Carbon vacancies in crystals that contain carbon: outward shift of the neighbours, maximum shift of a host atom and maximum gap near the Fermi level

The following table collects the outward shift of the neighbours, maximum shift of a host atom and maximum gap near the Fermi level for 10 carbon vacancies in crystals that contain carbon. Every entry comes from a calculation with PBE in GPAW.

```
crystal  crystal structure                                               defect  mean outward shift of neighbours (Å)  max. shift of a host atom (Å)  max. gap near the Fermi level (eV)
VGaC2                  R3m   C vacancy (next to 1 Ga and 3 V), cell of 27 atoms                                 0.003                            0.1                                 0.3
SiC                 P6_3mc            C vacancy (site 2 of 3), cell of 47 atoms                                 0.009                            0.1                                 0.7
Si3GeC4               P3m1            C vacancy (site 4 of 4), cell of 31 atoms                                 0.002                            0.1                                 0.2
Si4SnC5               P3m1            C vacancy (site 3 of 5), cell of 29 atoms                                -0.102                            0.2                                 1.3
HfSiC2                 R3m  C vacancy (next to 3 Hf and 1 Si), cell of 27 atoms                                -0.017                            0.2                                 0.4
Al4C3                 R-3m            C vacancy (5-fold site), cell of 27 atoms                                -0.009                            0.2                                 1.1
Si2SnC3               P3m1            C vacancy (site 4 of 6), cell of 35 atoms                                -0.004                            0.2                                 0.4
SrC2                I4/mmm                          C vacancy, cell of 23 atoms                                -0.333                            0.3                                 1.0
NaLiC2                  C2            C vacancy (site 3 of 3), cell of 23 atoms                                -0.213                            0.6                                 0.8
CaMgC4                  Cm            C vacancy (site 4 of 4), cell of 23 atoms                                -0.808                            0.8                                 0.5
```

Comparing the columns, crystals with a larger maximum shift of a host atom mostly have a smaller outward shift of the neighbours. An exception appears with the C vacancy in NaLiC2 and the C vacancy in SrC2. Although the C vacancy in NaLiC2 has the larger maximum shift of a host atom (0.6 Å against 0.3 Å), its outward shift of the neighbours of -0.213 Å is larger than the -0.333 Å of the C vacancy in SrC2. If we pick out the 5 crystals that contain silicon, their mean outward shift of the neighbours is -0.022 Å, compared with -0.272 Å for the remaining ones.